# Crystals of space group F-43m: band gaps

Calculations with HSE06+D3(BJ) in the unnamed code gave the band gaps of 9 crystals of space group F-43m. The table below shows the results. The crystal structures had been relaxed with PBEsol before these calculations. Unlike the other values, the mean atomic mass follows directly from the formula.

```
crystal,band gap (eV),mean atomic mass (u)
ZrSiO4,6.39,30.6
HfSiO4,6.32,45.1
TiSiO4,5.88,23.3
SnSiO4,4.85,35.1
BaSrZrTiO6,3.95,46.0
ReTeS,0.64,115.3
MoTeS,0.00,85.2
TaTeS,0.00,113.5
NbTeS,0.00,84.2
```

Crystals with a higher mean atomic mass mostly have a smaller band gap. Compare ReTeS and MoTeS. The mean atomic mass is 115.3 u for ReTeS and 85.2 u for MoTeS. The band gap is 0.64 eV for ReTeS and 0.00 eV for MoTeS. So ReTeS has the higher mean atomic mass but the larger band gap. The table holds 4 crystals that contain sulfur. The mean band gap is 0.16 eV for these and 5.48 eV for the rest.